The table lists the change in volume per atom and distance to the site's neighbours of 16 point defects in crystals that contain silicon, calculated with r2SCAN in VASP 6.6.1.

```json
[
  {"crystal": "Si9Ge", "crystal structure": "R3m", "defect": "As-doped, cell of 40 atoms", "change in volume (%)": 0.07, "mean distance to neighbours (Å)": 2.4348},
  {"crystal": "Nb4SiC3", "crystal structure": "P6_3/mmc", "defect": "12.5% Hf", "change in volume (%)": 1.26, "mean distance to neighbours (Å)": 2.2361},
  {"crystal": "Si5Ge2", "crystal structure": "Imm2", "defect": "C-doped, cell of 28 atoms", "change in volume (%)": -4.76, "mean distance to neighbours (Å)": 2.0072},
  {"crystal": "Mo3Si", "crystal structure": "Fm-3m", "defect": "Ga-doped, cell of 32 atoms", "change in volume (%)": 0.56, "mean distance to neighbours (Å)": 2.7048},
  {"crystal": "SiSn2", "crystal structure": "Imma", "defect": "As-doped, cell of 30 atoms", "change in volume (%)": -0.97, "mean distance to neighbours (Å)": 2.6914},
  {"crystal": "TaSiC2", "crystal structure": "P3m1", "defect": "In-doped, cell of 32 atoms", "change in volume (%)": 2.78, "mean distance to neighbours (Å)": 2.1787},
  {"crystal": "MoSi7C8", "crystal structure": "R3m", "defect": "12.5% N", "change in volume (%)": -1.05, "mean distance to neighbours (Å)": 1.9000},
  {"crystal": "Si2SnN4", "crystal structure": "Pm", "defect": "Ga-doped, cell of 28 atoms", "change in volume (%)": 1.78, "mean distance to neighbours (Å)": 1.8766},
  {"crystal": "W2Si3Ge", "crystal structure": "P2/m", "defect": "Zn-doped, cell of 24 atoms", "change in volume (%)": -0.13, "mean distance to neighbours (Å)": 2.6529},
  {"crystal": "TaSiAs", "crystal structure": "P4/nmm", "defect": "12.5% Zr", "change in volume (%)": 1.39, "mean distance to neighbours (Å)": 2.7382},
  {"crystal": "Si3Ge5", "crystal structure": "P3m1", "defect": "10% Sb", "change in volume (%)": 3.88, "mean distance to neighbours (Å)": 2.6308},
  {"crystal": "Si5SnC6", "crystal structure": "P31m", "defect": "Fe-doped, cell of 36 atoms", "change in volume (%)": 0.80, "mean distance to neighbours (Å)": 2.0104},
  {"crystal": "Si7SnC8", "crystal structure": "F-43m", "defect": "12.5% As", "change in volume (%)": 9.31, "mean distance to neighbours (Å)": 2.2624},
  {"crystal": "W2MoSi6", "crystal structure": "Fmmm", "defect": "Ge-doped, cell of 27 atoms", "change in volume (%)": 0.67, "mean distance to neighbours (Å)": 2.6418},
  {"crystal": "Si3GeO8", "crystal structure": "Cmmm", "defect": "Bi-doped, cell of 48 atoms", "change in volume (%)": 5.39, "mean distance to neighbours (Å)": 2.1050},
  {"crystal": "Li2Si", "crystal structure": "R-3m", "defect": "6.25% Ag", "change in volume (%)": 0.88, "mean distance to neighbours (Å)": 2.9755}
]
```

The distance to the site's neighbours is largest for Li2Si with 6.25% Ag and smallest for Ga-doped Si2SnN4, at 2.9755 Å and 1.8766 Å. Across this table, distance to the site's neighbours and change in volume per atom are not clearly related. For the 5 crystals that contain carbon, the mean distance to the site's neighbours is 2.1175 Å. For the rest it is 2.4963 Å.